### Bulk modulus, volume per atom and Debye temperature across crystals of space group C2/m that contain oxygen

What this table holds is the bulk modulus, volume per atom and Debye temperature of 14 crystals of space group C2/m that contain oxygen. None of it is measured: every value comes from PBEsol calculations run in VASP. Some of these crystals exist only on paper, and calculations of this kind don't show whether all of them can be made.

```
crystal     bulk modulus (GPa)  volume per atom (Å³)  elastic Debye temperature (K)
Ge3PbO8                  196.7                  10.5                         558.29
GeO2                     179.5                   9.9                         601.58
ScAlCu2O4                160.9                  11.3                         518.80
Na2LiCo3O6               154.2                   8.9                         677.34
ScGaCu2O4                153.6                  11.8                         446.58
In2Cu3RhO6               147.9                  13.0                         347.20
ScInCu2O4                139.4                  13.2                         376.54
ScIn2Cu3O6               137.0                  13.4                         357.93
NaLi2Rh3O6               129.0                   9.8                         479.99
LaY2Cu3O6                121.2                  15.9                         330.02
MgTa2O6                  118.4                  12.3                         370.07
Sr2PtSO6                  70.0                  14.0                         333.81
Ba2Nb2O7                  54.5                  20.0                         234.01
Ba2Cu2O3                  51.5                  20.5                         226.85
```

Looking across the table, a larger volume per atom tends to come with a lower Debye temperature. Compare Ge3PbO8 with NaLi2Rh3O6. The volume per atom is larger for Ge3PbO8 (10.5 Å³ against 9.8 Å³), but the Debye temperature of Ge3PbO8 is higher (558.29 K against 479.99 K). In ScAlCu2O4 518.80 K, ScGaCu2O4 446.58 K, ScInCu2O4 376.54 K, one element steps down its group while the rest stay put, and each step lowers the Debye temperature.